Crystals of three elements: volume per atom and longitudinal speed of sound

All values below are calculated results, not measurements: volume per atom and longitudinal speed of sound of 9 crystals of three elements, obtained with PET-OMat-S+D3(BJ) using UPET 0.3.1.

```
crystal      structure  volume per atom (Å³)  longitudinal speed of sound (km/s)
FeSeS         P2_12_12                 14.68                               6.877
AlGa4As5           I-4                 22.92                               4.947
CdHg2S3         Cmc2_1                 25.72                               3.419
SiGeO4            Cmmm                  8.71                               9.246
Ga3InS6             P1                 22.25                               4.172
Ga3InN4          P-4m2                 12.49                               6.640
LiZnAs    half-Heusler                 16.74                               5.022
Ga2AsP              Cm                 21.50                               5.302
GaAlSb2            R3m                 28.99                               4.282
```

- Of all entries, SiGeO4 has the highest longitudinal speed of sound, at 9.246 km/s. CdHg2S3 has the lowest, at 3.419 km/s.
- Sorting by volume per atom roughly reverses the order by longitudinal speed of sound, with a larger volume per atom usually meaning a lower longitudinal speed of sound.
- FeSeS goes against this: its volume per atom is larger than that of Ga3InN4 (14.68 Å³ against 12.49 Å³), yet its longitudinal speed of sound is higher (6.877 km/s against 6.640 km/s).